**Calculated volumes per atom of crystals that contain tin**

The following 13 crystals that contain tin are shown with volumes per atom. The calculations used PBEsol and were run in GPAW. The mean atomic mass is fixed by the formula. It is not an output of the calculations.

| crystal | mean atomic mass (u) | volume per atom (Å³) |
|---|---|---|
| Sn2Pb2TeSe2S (P4/mmm) | 121.18 | 27.94 |
| HfGeSnC (R3m) | 95.46 | 20.48 |
| KLaTiSnO6 (F-43m) | 44.06 | 12.48 |
| Ti3Sn (Cu3Au type) | 65.58 | 17.35 |
| CdAg2SnSe4 (I-4) | 95.34 | 27.17 |
| V2SnPbH2 (Pmm2) | 71.64 | 12.95 |
| Ir3Sn2S2 (R-3m) | 125.46 | 17.74 |
| Si2Ge2Sn (Cm) | 64.03 | 23.74 |
| BaSnO3 (I4/mcm) | 60.81 | 14.02 |
| LiMgPdSn (P4_222) | 64.09 | 16.96 |
| Cs2SnPbIBr5 (Pmmm) | 111.81 | 40.75 |
| Si4GeSnC4 (P3m1) | 35.17 | 13.13 |
| Ge3SnTe4 (R3m) | 105.88 | 27.59 |

Of these crystals, Cs2SnPbIBr5 has the largest volume per atom, at 40.75 Å³. KLaTiSnO6 has the smallest volume per atom, at 12.48 Å³. A larger volume per atom goes with a higher mean atomic mass in most cases here. One exception is CdAg2SnSe4 against Ir3Sn2S2. CdAg2SnSe4 has the larger volume per atom (27.17 Å³ against 17.74 Å³), but its mean atomic mass is lower: 95.34 u against 125.46 u. Of these crystals, 3 contain lead. Their mean volume per atom is 27.21 Å³, against 19.07 Å³ for the others. Compare V2SnPbH2 and Si4GeSnC4. Their volume per atom is almost equal (12.95 Å³ and 13.13 Å³), but their mean atomic mass is not (71.64 u and 35.17 u).